Calculated mean nearest-neighbour distance, density and band gap are given for 11 crystals that contain selenium, using r2SCAN as implemented in VASP 6.6.1. No calculation enters the mean atomic mass, which is fixed by the formula.

```
crystal     structure  mean nearest-neighbour distance (Å)  density (g/cm³)  mean atomic mass (u)  band gap (eV)
Ba3WSe6         Fm-3m                                2.820            5.388                   107          0.000
HgSe        rock salt                                2.875            9.770                   140          0.000
Pb5Se2S3         Immm                                2.999            7.710                   129          0.674
HgSn2Te2Se     I4/mmm                                2.829            7.176                   129          0.000
MgZnSe2        P6_3mc                                2.483            4.207                    62          2.246
Sb2Se3           Pnma                                2.637            5.484                    96          1.125
KAg3Se2          C2/m                                2.751            5.960                    87          0.298
Cd2TeSe        P4/mmm                                2.952            6.957                   108          0.000
MgZn2Te2Se       P3m1                                2.602            4.827                    82          1.068
La2HfSe2N2      P-6m2                                2.525            7.143                    92          0.270
Zn2Cd2SeS3       P3m1                                2.401            4.740                    66          1.685
```

Crystals with a larger band gap tend to have a lower mean atomic mass. This does not hold for Pb5Se2S3 and Ba3WSe6: Pb5Se2S3 has the larger band gap (0.674 eV against 0.000 eV), but its mean atomic mass is higher (129 u against 107 u). A further exception is Sb2Se3: its band gap of 1.125 eV is larger than the 0.298 eV of KAg3Se2, yet its mean atomic mass of 96 u is higher than that of KAg3Se2 (87 u). Among the 3 crystals that contain zinc, the mean band gap is 1.666 eV. For all others it is 0.296 eV.